Listed below are 12 crystals of space group R-3m together with their volume per atom and density. These values were obtained from PBE calculations in VASP. The mean atomic mass listed in the table is obtained from the formula and not from the calculations.

| crystal | volume per atom (Å³) | mean atomic mass (u) | density (g/cm³) |
|---|---|---|---|
| LaTaTl3 | 35.8 | 186.60 | 8.66 |
| Ba5HfO2 | 45.5 | 112.14 | 4.09 |
| La3Hf2O3 | 20.8 | 102.71 | 8.20 |
| BaCd3Se4 | 25.5 | 98.81 | 6.44 |
| Li3Ta2O | 12.7 | 66.45 | 8.66 |
| SnP2 | 23.8 | 60.22 | 4.21 |
| Na2IF | 23.1 | 47.97 | 3.44 |
| SiCl | 19.2 | 31.77 | 2.74 |
| Al2Cl2F | 19.4 | 28.77 | 2.46 |
| MgS | 17.8 | 28.18 | 2.63 |
| Ca2F3 | 18.8 | 27.43 | 2.42 |
| Be4S | 12.9 | 13.62 | 1.75 |

A tendency is apparent: where the mean atomic mass is higher, the volume per atom is usually larger as well. One exception is Li3Ta2O, compared with Al2Cl2F. Although the mean atomic mass of Li3Ta2O is higher (66.45 u against 28.77 u), its volume per atom (12.7 Å³) is smaller than that of Al2Cl2F (19.4 Å³). The volume per atom ranges from 12.7 Å³ for Li3Ta2O to 45.5 Å³ for Ba5HfO2.